### Computed density and volume per atom of selected crystals that contain phosphorus

Table contents: density and volume per atom of 8 crystals that contain phosphorus, from PBEsol calculations performed with VASP. The mean atomic mass is not a calculated quantity. It follows directly from the chemical formula.

```
crystal	structure	density (g/cm³)	volume per atom (Å³)	mean atomic mass (u)
AlGa5P4N2	Cm	4.331	16.852	44
K4PBr	R-3m	1.868	39.604	45
Ge2PNO	Cc	4.182	16.380	41
InAu4P	F-43m	13.640	18.943	156
Ta3NbAs2P2	Cm	10.805	16.281	106
AlGa6P4N3	R3m	4.488	16.155	44
Al4AsP2N	Pm	2.982	18.015	32
Ga2In4Sb3P3	P3m1	5.222	28.007	88
```

The density of InAu4P, 13.640 g/cm³, is the maximum of the set. The minimum, 1.868 g/cm³, belongs to K4PBr. A higher mean atomic mass is mostly accompanied by a higher density. K4PBr deviates from this trend: its mean atomic mass (45 u) exceeds that of Ge2PNO (41 u), yet its density (1.868 g/cm³) is lower than that of Ge2PNO (4.182 g/cm³). K4PBr is the less dense of the two even though its atoms are heavier. The reason is volume: its volume per atom is 39.604 Å³, compared with 16.380 Å³ for Ge2PNO, and density equals mean atomic mass divided by volume per atom. For the subset of 4 crystals that contain nitrogen, the mean density is 3.996 g/cm³. For the remaining crystals it is 7.884 g/cm³.

Calculations of this type do not determine synthesisability. Several of the crystals considered may exist only on paper.